## Point defects in crystals that contain gallium: distance to the site's neighbours, change in volume per atom and maximum gap near the Fermi level

This data set lists the distance to the site's neighbours, change in volume per atom and maximum gap near the Fermi level of 12 point defects in crystals that contain gallium, all calculated with rVV10 in the unnamed plane-wave code.

| crystal | crystal structure | defect | mean distance to neighbours (Å) | change in volume (%) | max. gap near the Fermi level (eV) |
|---|---|---|---|---|---|
| Ga2SnI6 | R3 | Pb-doped, cell of 36 atoms | 3.2997 | 0.23 | 1.6 |
| GaS | P6_3/mmc | Al-doped, cell of 32 atoms | 2.3643 | 0.02 | 1.1 |
| Al2GaTe3 | C2/m | Cd-doped, cell of 36 atoms | 2.8461 | 0.19 | 0.7 |
| AlGa7Se5S3 | P3m1 | In-doped, cell of 48 atoms | 2.5922 | 0.83 | 0.7 |
| Al3Ga5Se4S4 | P3m1 | Te-doped, cell of 48 atoms | 2.6749 | 1.95 | 0.5 |
| Ga8Se5S3 | P3m1 | Te-doped, cell of 48 atoms | 2.6833 | 1.76 | 0.4 |
| Ga4Te3S | Cm | Si-doped, cell of 32 atoms | 2.5728 | -0.09 | 0.4 |
| Ga3InTeS3 | P3m1 | Zn-doped, cell of 32 atoms | 2.4376 | -1.11 | 0.4 |
| GaInSeS | P-6m2 | Cl-doped, cell of 32 atoms | 2.6148 | 0.12 | 0.4 |
| Ga3Se2S | P3m1 | Te-doped, cell of 36 atoms | 2.6615 | 1.39 | 0.3 |
| GaSe | P6_3/mmc | Te-doped, cell of 32 atoms | 2.6645 | 1.61 | 0.3 |
| Ga3InSe4 | P3m1 | Al-doped, cell of 32 atoms | 2.4735 | -1.04 | 0.2 |

Pb-doped Ga2SnI6 has the largest distance to the site's neighbours in this set, 3.2997 Å, while Al-doped GaS has the smallest, 2.3643 Å. The change in volume per atom and the distance to the site's neighbours tend to go together in this table: a larger change in volume per atom usually comes with a larger distance to the site's neighbours. Not every pair follows the trend. Te-doped Al3Ga5Se4S4, whose change in volume per atom is larger than that of Pb-doped Ga2SnI6 (1.95 % versus 0.23 %), has a distance to the site's neighbours of 2.6749 Å, which is smaller than the 3.2997 Å found for Pb-doped Ga2SnI6. Averaged over the 8 crystals that contain sulfur, the distance to the site's neighbours is 2.5752 Å. For the remaining crystals the mean is 2.8209 Å.